Mean nearest-neighbour distance and elastic constant C11 of crystals that contain titanium, a worked exercise

We begin with a table of 15 crystals that contain titanium, giving the mean nearest-neighbour distance and elastic constant C11 of each as calculated with PET-OMat-S in the program UPET.

\begin{tabular}{lrrr}
\hline
crystal & structure & mean nearest-neighbour distance (Å) & C11 (GPa) \\
\hline
HfTiSi & R3m & 2.517 & 106 \\
Ti3Ag & Cu3Au type & 2.895 & 127 \\
TiAl3Cu & P3m1 & 2.586 & 148 \\
TiAl5AgMo & P4/mmm & 2.760 & 177 \\
HfTiCu2Ge2 & I4mm & 2.592 & 204 \\
TiFePdSi2 & I-4m2 & 2.420 & 205 \\
TiAl2Mo & P4/mmm & 2.746 & 226 \\
TiTaAlRu & P4mm & 2.700 & 298 \\
LaEuTi2O6 & P4/mmm & 2.131 & 318 \\
Ti2RuSi2 & P4/mbm & 2.465 & 320 \\
TiTaNb2Ni8 & R3m & 2.502 & 322 \\
HfTi2NbO8 & P422 & 1.938 & 367 \\
TiTaCrN3 & P-3m1 & 2.108 & 415 \\
TiMo2N3 & P-6m2 & 2.161 & 544 \\
TiVMo2N4 & P-6m2 & 2.127 & 587 \\
\hline
\end{tabular}

Crystals with a higher elastic constant C11 tend, on the whole, to have a smaller mean nearest-neighbour distance. Compare TiAl2Mo with HfTiSi: TiAl2Mo has the higher elastic constant C11, 226 GPa as against 106 GPa, and yet its mean nearest-neighbour distance (2.746 Å) is larger than that of HfTiSi (2.517 Å).

Comparing TiTaAlRu with TiAl3Cu gives another exception. Although TiTaAlRu has the higher elastic constant C11, at 298 GPa against 148 GPa, its mean nearest-neighbour distance of 2.700 Å is larger than the 2.586 Å found for TiAl3Cu. The mean nearest-neighbour distance is largest for Ti3Ag (2.895 Å) and smallest for HfTi2NbO8 (1.938 Å).